Calculations with LDA (VWN) in FLEUR MaX-R8.1 provide the density of states near the Fermi level and Fermi velocity of the 13 crystals that contain rhodium shown in the table below. The structures used here are those obtained from a previous relaxation with r2SCAN.

```
crystal      structure  DOS within 0.2 eV of the Fermi level (states/eV per atom)  mean Fermi velocity (×10⁵ m/s)
NbAlRhRu          P4mm                                                        0.7                           4.045
TaAlRhRu          P4mm                                                        0.6                           4.320
ThRh              Cmcm                                                        0.6                           5.686
Al2RhRu        Heusler                                                        0.3                           7.811
AlAgPtRh          Pmmm                                                        0.8                           3.466
Ti3Rh       Cu3Au type                                                        1.9                           2.508
Rh2Bi     antifluorite                                                        0.5                           6.117
Al3Rh       Cu3Au type                                                        0.3                           6.485
Rh2Sb     antifluorite                                                        0.4                           6.956
Rh2P      antifluorite                                                        0.3                           8.612
TaRh3       Cu3Au type                                                        0.5                           5.281
Al2CuRh           P4mm                                                        0.4                           4.861
Al3Rh             R-3m                                                        0.5                           5.964
```

The Fermi velocity ranges from 2.508 ×10⁵ m/s for Ti3Rh to 8.612 ×10⁵ m/s for Rh2P. The Fermi velocity and the density of states near the Fermi level move in opposite directions in most cases, though not in every pair of crystals. One departure concerns Rh2Bi and Al2CuRh. With a Fermi velocity of 6.117 ×10⁵ m/s, Rh2Bi exceeds Al2CuRh (4.861 ×10⁵ m/s), while its density of states near the Fermi level, at 0.5 states/eV per atom, is higher than that of Al2CuRh, at 0.4 states/eV per atom.